### Computed density of states near the Fermi level and Fermi velocity for a set of crystals of space group P4/mmm

The table lists the density of states near the Fermi level and Fermi velocity of 13 crystals of space group P4/mmm, calculated with r2SCAN in GPAW 26.7.0. The mean atomic mass column was determined from the composition alone and did not depend on the calculations.

```json
[
  {"crystal": "MnPt", "mean atomic mass (u)": 125, "DOS within 0.2 eV of the Fermi level (states/eV per atom)": 0.24, "mean Fermi velocity (×10⁵ m/s)": 9.74},
  {"crystal": "InAu", "mean atomic mass (u)": 156, "DOS within 0.2 eV of the Fermi level (states/eV per atom)": 0.26, "mean Fermi velocity (×10⁵ m/s)": 13.52},
  {"crystal": "LaInN2", "mean atomic mass (u)": 70, "DOS within 0.2 eV of the Fermi level (states/eV per atom)": 0.28, "mean Fermi velocity (×10⁵ m/s)": 2.81},
  {"crystal": "ZrTaCN", "mean atomic mass (u)": 75, "DOS within 0.2 eV of the Fermi level (states/eV per atom)": 0.32, "mean Fermi velocity (×10⁵ m/s)": 8.99},
  {"crystal": "Al2Pt", "mean atomic mass (u)": 83, "DOS within 0.2 eV of the Fermi level (states/eV per atom)": 0.39, "mean Fermi velocity (×10⁵ m/s)": 8.55},
  {"crystal": "HfTiN2", "mean atomic mass (u)": 64, "DOS within 0.2 eV of the Fermi level (states/eV per atom)": 0.40, "mean Fermi velocity (×10⁵ m/s)": 7.61},
  {"crystal": "Nb2CN", "mean atomic mass (u)": 53, "DOS within 0.2 eV of the Fermi level (states/eV per atom)": 0.43, "mean Fermi velocity (×10⁵ m/s)": 7.95},
  {"crystal": "NiRuGe2", "mean atomic mass (u)": 76, "DOS within 0.2 eV of the Fermi level (states/eV per atom)": 0.47, "mean Fermi velocity (×10⁵ m/s)": 4.55},
  {"crystal": "Al2SbAs", "mean atomic mass (u)": 63, "DOS within 0.2 eV of the Fermi level (states/eV per atom)": 0.49, "mean Fermi velocity (×10⁵ m/s)": 6.38},
  {"crystal": "Nb2PtRu", "mean atomic mass (u)": 120, "DOS within 0.2 eV of the Fermi level (states/eV per atom)": 0.74, "mean Fermi velocity (×10⁵ m/s)": 4.53},
  {"crystal": "GaHgRe2", "mean atomic mass (u)": 161, "DOS within 0.2 eV of the Fermi level (states/eV per atom)": 0.90, "mean Fermi velocity (×10⁵ m/s)": 4.73},
  {"crystal": "TiCo2Ir", "mean atomic mass (u)": 89, "DOS within 0.2 eV of the Fermi level (states/eV per atom)": 0.94, "mean Fermi velocity (×10⁵ m/s)": 3.23},
  {"crystal": "ZnRu2Ge", "mean atomic mass (u)": 85, "DOS within 0.2 eV of the Fermi level (states/eV per atom)": 0.98, "mean Fermi velocity (×10⁵ m/s)": 3.77}
]
```

When the crystals were compared pairwise, the one with the higher Fermi velocity usually had the lower density of states near the Fermi level. An exception was Al2SbAs, whose Fermi velocity of 6.38 ×10⁵ m/s exceeded the 2.81 ×10⁵ m/s of LaInN2, while its density of states near the Fermi level of 0.49 states/eV per atom was higher than the 0.28 states/eV per atom of LaInN2.

The highest Fermi velocity in the set belonged to InAu, at 13.52 ×10⁵ m/s, while LaInN2 had the lowest Fermi velocity, at 2.81 ×10⁵ m/s. Averaged over the 3 crystals that contain ruthenium, the Fermi velocity was 4.28 ×10⁵ m/s, whereas the average over the rest was 7.35 ×10⁵ m/s.